# Calculated band gaps for crystals that contain niobium

The numbers below are calculated, not measured. They give band gaps for 9 crystals that contain niobium, from mBJ runs in VASP. The structures were relaxed first, with PBE. These calculations used them as they were. I didn't calculate the mean atomic mass. It's taken from the formula of each crystal.

\begin{tabular}{lrrr}
\hline
crystal & structure & band gap (eV) & mean atomic mass (u) \\
\hline
KLiNb2O6 & R3 & 3.39 & 32.78 \\
Na2TaNbO6 & R3 & 5.14 & 41.58 \\
Na2TaNbO6 & P4/m & 2.95 & 41.58 \\
LuNbO4 & P2\_1 & 3.66 & 55.31 \\
Lu6TaNbO14 & C2/m & 3.85 & 70.35 \\
TaNb3P4 & Cm & 0.00 & 72.95 \\
NbAs & I4\_1md & 0.00 & 83.91 \\
TaNbP2 & Imm2 & 0.00 & 83.95 \\
TaNbBi2 & Imm2 & 0.00 & 172.95 \\
\hline
\end{tabular}

Group the crystals by whether they contain oxygen. The 5 that do have a mean band gap of 3.80 eV. The others come to 0.00 eV. If you sort by mean atomic mass, the band gap mostly drops as you go. A higher mean atomic mass tends to mean a smaller band gap. Na2TaNbO6 (P4/m) and Lu6TaNbO14 are a counterexample. With 70.35 u against 41.58 u, Lu6TaNbO14 has the higher mean atomic mass. But its band gap is larger: 3.85 eV, against 2.95 eV for Na2TaNbO6 (P4/m).